Using PBE in the unnamed code, we calculated the electronic permittivity and effective electron mass of 11 crystals that contain sulfur, and the results are collected in the table below. Unlike the other columns, the mean atomic mass was not calculated but simply read off the chemical formula.

```
crystal,electronic relative permittivity,electron mass (mₑ),mean atomic mass (u)
YPS4 (I-4),5.960,2.30,41
NbCu3S4 (P-43m),6.354,1.27,51
ScPS4 (I-4),5.491,1.23,34
NbCu3SeS3 (R3m),6.619,1.23,57
NbCu3Se3S (R3m),7.105,1.14,69
Li8S3O (Pm-3m),3.773,0.47,14
Mg2AlIn3S8 (R-3m),6.131,0.39,48
MgS (P3m1),4.039,0.26,28
Mg6Te2SeS3 (P31m),4.759,0.24,48
Mg2ZnCdS4 (Pm),4.905,0.22,44
Ga2CdS4 (I-4),5.856,0.21,54
```

For electronic permittivity, NbCu3Se3S sits at the upper end of the table with 7.105 and Li8S3O at the lower end with 3.773. A higher mean atomic mass tends to go with a higher electronic permittivity in this table. One pair that breaks the pattern is Mg6Te2SeS3 and YPS4. Although Mg6Te2SeS3 has a higher mean atomic mass (48 u, compared with 41 u for YPS4), its electronic permittivity is lower (4.759, compared with 5.960). A further exception comes from Ga2CdS4 and Mg2AlIn3S8. The mean atomic mass of Ga2CdS4 is higher, 54 u compared with 48 u, but its electronic permittivity of 5.856 is lower than the 6.131 found for Mg2AlIn3S8. Those 3 crystals that contain niobium come out at 6.693 for the mean electronic permittivity, and the remaining crystals at 5.114.

It is worth remembering that such calculations say nothing about whether every one of these crystals can be synthesised. Some are known only as predictions.